In this experiment the change in volume per atom and distance to the site's neighbours of 12 point defects in crystals that contain zinc were computed with CHGNet 0.3.0, and the chgnet package was used for all runs. The table collects the results.

```
crystal,crystal structure,defect,change in volume (%),mean distance to neighbours (Å)
LaZn,CsCl type,"Gd-doped, cell of 32 atoms",-0.6,3.1569
ZnCu4,I4/m,25% Au,2.2,2.6489
ZnCu,CsCl type,6.25% Fe,-0.3,2.5362
MgZn5S6,P3m1,"Se-doped, cell of 36 atoms",0.7,2.5170
ZnIr2Si2,P-3m1,25% Ge,1.8,2.5154
Mg2Zn3S5,R3m,"As-doped, cell of 30 atoms",0.6,2.4987
Mg3Zn2O5,R-3m,"Br-doped, cell of 40 atoms",5.9,2.4535
TiZnO3,R-3,"Bi-doped, cell of 40 atoms",3.2,2.2706
ZnS,P6_3mc,12.5% F,-2.4,2.2590
Cu2ZnSnS4,I-4,"Co-doped, cell of 40 atoms",-2.3,2.2259
Zn3Cd2O5,I-4m2,16.7% In,2.8,2.1062
Zn2CuAs2O8,P-1,6.25% N,-0.7,1.7477
```

In these data the change in volume per atom does not follow the distance to the site's neighbours in any evident way. Averaged over the 4 crystals that contain oxygen, the distance to the site's neighbours is 2.1445 Å, and over the remaining ones it is 2.5448 Å.